Longitudinal speed of sound and minimum optical phonon frequency calculated for crystals that contain aluminium

In this example, 19 crystals that contain aluminium are compared. Their longitudinal speed of sound and minimum optical phonon frequency were calculated with PET-OMat-S+D3(BJ), using UPET.

```
crystal         structure  longitudinal speed of sound (km/s)  min. optical phonon at Γ (cm⁻¹)
LiAlC        half-Heusler                               10.96                           538.19
Al6TeO12              R-3                                9.00                           228.34
InAlN2              P-4m2                                6.96                           204.07
NbAlO4              I-4m2                                7.67                           167.68
ScAlInN3             P2_1                                7.02                           124.26
AlGa3In2N6           P31m                                6.75                           117.70
Sc5AlGaN7              Cm                                9.16                           115.76
AlGaInN3             C2/m                                7.08                           108.72
YAlInN3              C2/m                                7.13                           108.01
Al6GaP7             I-4m2                                7.57                            71.27
AlGa7As6P2             R3                                4.97                            70.29
AlInAs2             P-4m2                                4.68                            61.65
Al5Sb2P3            I-4m2                                5.95                            52.49
Al4GaAs4P             R3m                                5.84                            47.52
AlGa4As3P2            R3m                                5.36                            44.29
AlIn4As5            I-4m2                                4.22                            42.45
Al3In2AsP4            R3m                                5.77                            41.11
Al3In2SbAs4           R3m                                4.63                            33.45
AlGa2In3As6          P3m1                                4.39                            27.66
```

The lowest minimum optical phonon frequency in this set, 27.66 cm⁻¹, belongs to AlGa2In3As6, and the highest minimum optical phonon frequency, 538.19 cm⁻¹, belongs to LiAlC. In general, the longitudinal speed of sound tends to be higher where the minimum optical phonon frequency is higher. This is a tendency, not a strict rule. An exception to this tendency is formed by InAlN2 and Sc5AlGaN7. The minimum optical phonon frequency of InAlN2 is higher (204.07 cm⁻¹ against 115.76 cm⁻¹), yet its longitudinal speed of sound (6.96 km/s) is lower than that of Sc5AlGaN7 (9.16 km/s).